Crystals of space group I4/mmm that contain platinum compared by formation energy, density of states near the Fermi level and volume per atom

The table below lists the formation energy, density of states near the Fermi level and volume per atom of 9 crystals of space group I4/mmm that contain platinum, calculated with PBEsol in Quantum ESPRESSO. The mean atomic mass listed in the table follows from the formula of each crystal and does not depend on the calculations.

```
crystal    formation energy (eV/atom)  mean atomic mass (u)  DOS within 0.2 eV of the Fermi level (states/eV per atom)  volume per atom (Å³)
Pt2Si                         -0.7478                139.41                                                        0.2                 15.25
Pt4BC                          0.4501                133.86                                                        0.3                 12.66
Cu2Pt                         -0.1046                107.39                                                        0.4                 12.54
PtBi2                         -0.1121                204.35                                                        0.4                 24.32
Sr2PtS2O2                     -1.5573                 66.63                                                        0.6                 17.56
Nb3Pt4                        -0.5970                151.29                                                        0.6                 16.20
HfCo2Pt2                      -0.3306                137.30                                                        0.9                 15.18
Co4Pt5                        -0.0631                134.57                                                        1.0                 13.19
AgPt2BiO4                     -0.3363                 96.38                                                        1.0                 13.66
```

- In the table, Pt4BC has the highest formation energy and Sr2PtS2O2 the lowest, with values of 0.4501 eV/atom and -1.5573 eV/atom respectively.
- We can see a general tendency here: where the formation energy is higher, the volume per atom is mostly smaller.
- PtBi2 is one case that doesn't fit. Its formation energy of -0.1121 eV/atom is higher than the -0.7478 eV/atom of Pt2Si. Its volume per atom of 24.32 Å³ is larger than the 15.25 Å³ of Pt2Si.